For 6 point defects in crystals that contain magnesium, the table gives the distance to the site's neighbours, substitution energy, maximum gap near the Fermi level and change in volume per atom. The calculations used r2SCAN+rVV10 as implemented in the unnamed plane-wave code.

| crystal | crystal structure | defect | mean distance to neighbours (Å) | substitution energy (eV) | max. gap near the Fermi level (eV) | change in volume (%) |
|---|---|---|---|---|---|---|
| La2MgMnO6 | R-3 | Li-doped, cell of 40 atoms | 2.0220 | 3.47 | 2.7 | -0.80 |
| MgTiNi2Sb2 | I-42d | Co-doped, cell of 24 atoms | 2.5526 | 0.68 | 0.5 | -0.10 |
| MgCu2SiS4 | Pmn2_1 | Ge-doped, cell of 32 atoms | 2.2327 | 1.00 | 1.8 | 0.85 |
| Mg2InAgTe4 | I-42m | Pb-doped, cell of 40 atoms | 2.9954 | 1.17 | 0.9 | 1.04 |
| MgAl2O4 | Cmcm | As-doped, cell of 70 atoms | 2.0950 | 7.53 | 4.4 | 1.93 |
| MgO | rock salt | As-doped, cell of 54 atoms | 2.2557 | 9.03 | 3.6 | 2.27 |

- Where the change in volume per atom is larger, the substitution energy is usually higher too.
- Compare Ge-doped MgCu2SiS4 and Li-doped La2MgMnO6. The change in volume per atom is 0.85 % for Ge-doped MgCu2SiS4 and -0.80 % for Li-doped La2MgMnO6. The substitution energy of Ge-doped MgCu2SiS4, 1.00 eV, is nevertheless lower than that of Li-doped La2MgMnO6, 3.47 eV.
- As-doped MgO has the largest change in volume per atom, at 2.27 %, and Li-doped La2MgMnO6 the smallest, at -0.80 %.

All defects are neutral, and their energies refer to exchange of atoms with the pure elements.